**Calculated values: ionisation energy, mean nearest-neighbour distance, surface energy and electron affinity of films with (0001) faces**

This table covers 10 films with (0001) faces. Their ionisation energy, mean nearest-neighbour distance, surface energy and electron affinity were obtained from calculations with LDA in CP2K.

| crystal | crystal structure | film | ionisation energy (eV) | mean nearest-neighbour distance (Å) | surface energy (J/m²) | electron affinity (eV) |
|---|---|---|---|---|---|---|
| Si3N4(0001) | P6_3/m | 7.3 Å | 6.12 | 1.666 | 3.1 | 4.248 |
| B6P(0001) | R-3m | 7.9 Å | 5.57 | 1.712 | 3.2 | 4.432 |
| Ge3N4(0001) | P6_3/m | 6.2 Å | 6.36 | 1.751 | 2.3 | 5.002 |
| AlCoO3(0001) | R-3 | 8.6 Å | 6.50 | 1.797 | 1.9 | 5.253 |
| Ga2O3(0001) | R-3c | 9.0 Å | 7.24 | 1.871 | 1.4 | 4.363 |
| MgSnO3(0001) | R-3 | 18.8 Å | 6.20 | 2.000 | 1.2 | 3.217 |
| Y2O3(0001) | R-3c | 7.5 Å | 4.51 | 2.126 | 1.7 | 1.625 |
| Al2S3(0001) | R-3c | 8.2 Å | 7.10 | 2.343 | 0.3 | 4.796 |
| La2O3(0001) | P-3m1 | 12.1 Å | 5.81 | 2.405 | 1.0 | 1.857 |
| Te(0001) | P3_121 | 5.9 Å | 5.72 | 3.042 | 0.3 | 5.194 |

Te(0001) shows the largest mean nearest-neighbour distance in the table (3.042 Å), while Si3N4(0001) shows the smallest mean nearest-neighbour distance (1.666 Å). A larger mean nearest-neighbour distance tends to go with a lower surface energy, although not in every case. One departure from the trend concerns B6P(0001) and Si3N4(0001). The mean nearest-neighbour distance is 1.712 Å for B6P(0001) and 1.666 Å for Si3N4(0001), while the surface energy is 3.2 J/m² and 3.1 J/m² respectively, so the surface energy of B6P(0001) is higher.